## Calculated maximum atomic spin moments of crystals that contain iron

Using VASP 6.6.1, the maximum atomic spin moments of 12 crystals that contain iron were calculated with r2SCAN. The results are tabulated below. The crystal structures had been relaxed beforehand with PBE+U. Unlike the other columns, the mean atomic mass follows from the formula alone.

```
crystal              max. spin moment of an atom (μB)  mean atomic mass (u)
VFeAgF6 (P4_2nm)                                 3.73                  36.5
KMn4Fe3O12 (Im-3)                                4.05                  30.9
Rb2Nb4Fe2O13 (C2/m)                              3.67                  41.1
FeAgPtF6 (P-31c)                                 4.17                  52.5
CsIn2FeF10 (Pmma)                                4.29                  43.5
Mn3FeO7 (R-3)                                    3.88                  30.2
CsFeCoF6 (C2/c)                                  4.25                  40.2
Sr2MnFeO5 (Fmmm)                                 3.93                  40.7
Fe3NiO6 (Pc)                                     3.96                  32.2
Rb4Fe3HgF12 (R-3m)                               3.78                  46.9
BaLaFe4O7 (P6_3mc)                               3.75                  47.0
Tl2Fe2Ge2O7 (Ama2)                               3.58                  59.8
```

The maximum atomic spin moment is largest for CsIn2FeF10 and smallest for Tl2Fe2Ge2O7, with values of 4.29 μB and 3.58 μB respectively. No clear relation between the maximum atomic spin moment and the mean atomic mass is seen in this table. Among the listed crystals, 5 contain fluorine. Their mean maximum atomic spin moment is 4.04 μB, compared with 3.83 μB for the rest.